This table collects 14 crystals that contain nitrogen together with their band gaps. The values come from calculations with GLLB-SC, run in GPAW 26.7.0. A different method, PBE, was used earlier to relax the crystal structures. Unlike the other columns, the mean atomic mass is not calculated from the crystal structure but from the formula alone.

```
crystal,mean atomic mass (u),band gap (eV)
Ba6GeTeN2 (P-6m2),105.22,1.104
SiGePbN4 (Pm),51.99,1.389
YN (rock salt),51.46,1.611
AlGaIn2N4 (P222_1),47.80,1.769
InAlN2 (I-42d),42.45,2.473
Li3N (P6/mmm),8.71,2.585
ScNbN2O (Cmmm),36.38,2.621
Sc2InN3 (Immm),41.13,2.767
Al2Ga3InN6 (Cm),38.50,2.864
MgZnSiSnN4 (I-4),36.56,3.071
Sc4Ga3BN8 (Pm),31.99,3.314
AlGa2N3 (I-4m2),34.74,3.699
AlN (zinc blende),20.49,5.980
Li16Nb2N8O (R-3),15.74,6.052
```

Of all the crystals in the table, Li16Nb2N8O has the largest band gap, 6.052 eV, and Ba6GeTeN2 has the smallest, 1.104 eV. As a general tendency, the band gap is smaller where the mean atomic mass is higher. The trend is not followed by MgZnSiSnN4 and Li3N. The mean atomic mass of MgZnSiSnN4 is higher (36.56 u, against 8.71 u for Li3N), while the band gap of MgZnSiSnN4, at 3.071 eV, is larger than the 2.585 eV of Li3N.